**Bulk modulus and elastic constant C33 of crystals of four elements, calculated values**

Listed in this table are 12 crystals of four elements, together with their bulk modulus and elastic constant C33. All values were calculated with PBE+D3(BJ) using the unnamed plane-wave code.

\begin{tabular}{lrr}
\hline
crystal & bulk modulus (GPa) & C33 (GPa) \\
\hline
Ba2ZrHfO6 (P4/mmm) & 158.4 & 316.53 \\
ZrTiTe2N (R3m) & 63.5 & 72.94 \\
TaWSeS3 (P3m1) & 60.6 & 70.59 \\
ReWSeS3 (P3m1) & 51.2 & 68.46 \\
W2Mo2TeSe7 (P3m1) & 55.7 & 67.18 \\
ReMoSe2S2 (P3m1) & 55.8 & 65.73 \\
HfTaSeS3 (P3m1) & 43.7 & 53.74 \\
Ta3NbSeS7 (P3m1) & 54.7 & 50.00 \\
BiSbTeSe2 (R3m) & 39.9 & 48.52 \\
Ga3InSeS3 (P3m1) & 32.0 & 38.42 \\
In4TeSe2S (P3m1) & 26.7 & 34.60 \\
Ga4Te2SeS (P3m1) & 29.8 & 33.86 \\
\hline
\end{tabular}

The highest bulk modulus in the table belongs to Ba2ZrHfO6 (158.4 GPa). The lowest is that of In4TeSe2S (26.7 GPa). The bulk modulus generally increases with the elastic constant C33. Where the elastic constant C33 is higher, the bulk modulus is for the most part higher too. The tendency does not hold for ReWSeS3 and ReMoSe2S2. With an elastic constant C33 of 68.46 GPa, ReWSeS3 lies above ReMoSe2S2 at 65.73 GPa, yet the bulk modulus of ReWSeS3 is lower, with 51.2 GPa against 55.8 GPa. Taking separately the 8 crystals that contain sulfur, one obtains a mean bulk modulus of 44.3 GPa. The remaining crystals give 79.4 GPa.